## Results for crystals of space group Cmc2_1 that contain nitrogen: mean nearest-neighbour distance and band gap

For 14 crystals of space group Cmc2_1 that contain nitrogen, the mean nearest-neighbour distance and band gap were calculated with PBE, using VASP, and are summarised in the table. The mean atomic mass follows directly from the formula of each crystal and is not a calculated result.

```
crystal,mean nearest-neighbour distance (Å),mean atomic mass (u),band gap (eV)
LiSi2N3,1.780,17.52,5.1
RuMoN2,2.060,56.26,0.0
GaIn2N3,2.043,56.90,0.2
B3P2N,1.718,18.06,1.7
Al2BN3,1.702,17.80,4.7
Al2GaN3,1.911,27.62,3.2
Al3PN2,1.994,23.32,2.5
AlGa2N3,1.922,34.74,2.5
Ga3PN2,2.053,44.69,1.6
In2BN3,1.793,47.08,0.8
AlB2N3,1.616,15.10,4.2
Al3GaP2N2,2.049,30.08,0.2
Ti3N2O3,1.934,27.45,1.8
Hf2N2O,1.986,80.20,3.3
```

For LiSi2N3, a band gap of 5.1 eV is obtained, the largest in the table. The smallest, 0.0 eV, is obtained for RuMoN2. A larger mean nearest-neighbour distance mostly goes with a smaller band gap. The tendency does not hold for Hf2N2O compared with B3P2N. With mean nearest-neighbour distance values of 1.986 Å and 1.718 Å, their band gaps are 3.3 eV and 1.7 eV, so the band gap of Hf2N2O is larger. Another exception is given by Al3PN2 and In2BN3. Although Al3PN2 has a larger mean nearest-neighbour distance than In2BN3, 1.994 Å versus 1.793 Å, a band gap of 2.5 eV is computed for it, which is larger than the 0.8 eV of In2BN3.